Crystals of two elements compared by density of states near the Fermi level, density and mean nearest-neighbour distance

This table gives the density of states near the Fermi level, density and mean nearest-neighbour distance of 10 crystals of two elements. The figures were calculated, using r2SCAN within VASP 6.6.1.

| crystal | structure | DOS within 0.2 eV of the Fermi level (states/eV per atom) | density (g/cm³) | mean nearest-neighbour distance (Å) |
|---|---|---|---|---|
| TlAs2 | P6/mmm | 0.4 | 8.495 | 2.99 |
| BiP | WC type | 0.5 | 8.011 | 2.94 |
| InAg | P4mm | 0.4 | 8.876 | 2.99 |
| HfH2 | I4/mmm | 0.2 | 11.673 | 2.04 |
| SnSb | P4/mmm | 0.5 | 6.905 | 3.06 |
| Al3Fe2 | I4/mmm | 0.9 | 5.302 | 2.43 |
| RhRu2 | C2/m | 0.9 | 12.403 | 2.63 |
| CuW | P4/nmm | 0.5 | 14.614 | 2.58 |
| Nb2C | CdI2 type | 0.3 | 7.761 | 2.20 |
| ZrAl3 | I4/mmm | 0.2 | 4.155 | 2.83 |

The largest mean nearest-neighbour distance in the table belongs to SnSb, at 3.06 Å, and the smallest to HfH2, at 2.04 Å. Sorting the crystals by density does not bring any clear order to the mean nearest-neighbour distance.